### Calculated shear modulus and maximum zone-centre phonon frequency without LO shift for crystals that contain gold

Using SevenNet with SevenNet-l3i5, the shear modulus and maximum zone-centre phonon frequency without LO shift were calculated for 12 crystals that contain gold. The table shows the results. Unlike the other columns, the mean atomic mass is not calculated but taken from the formula.

```
crystal             mean atomic mass (u)  shear modulus (GPa)  max. phonon at Γ, no LO shift (cm⁻¹)
AuHgGe8 (C222)                      97.9                  9.2                                   181
AuPtGe2 (Pnnm)                     134.3                 16.4                                   212
NiCu4Au3Sn4 (Amm2)                 114.9                 19.1                                   204
In3Ni2Au (Cccm)                    109.8                 30.0                                   228
Cu5AuSn6 (P-3m1)                   102.2                 18.4                                   196
In3AuP2Te2 (P-4m2)                 107.3                 14.9                                   309
InAuTeSe (P3m1)                    129.6                  6.5                                   180
Cu5Au3O4 (C2)                       81.1                  5.4                                   621
Cu5AuSn6 (C2/m)                    102.2                 17.7                                   201
Cd3Ni3Au2 (Pmmm)                   113.4                 31.0                                   195
Fe3Ni8Au (Pmmm)                     69.5                 66.7                                   276
AuPdSnSb (P3m1)                    136.0                 15.5                                   150
```

Looking at the shear modulus column, the highest value belongs to Fe3Ni8Au (66.7 GPa) and the lowest to Cu5Au3O4 (5.4 GPa). The shear modulus and the maximum zone-centre phonon frequency without LO shift show no clear relation in this table. Splitting the table, the 4 crystals that contain nickel give a mean shear modulus of 36.7 GPa and the remaining ones 13.0 GPa.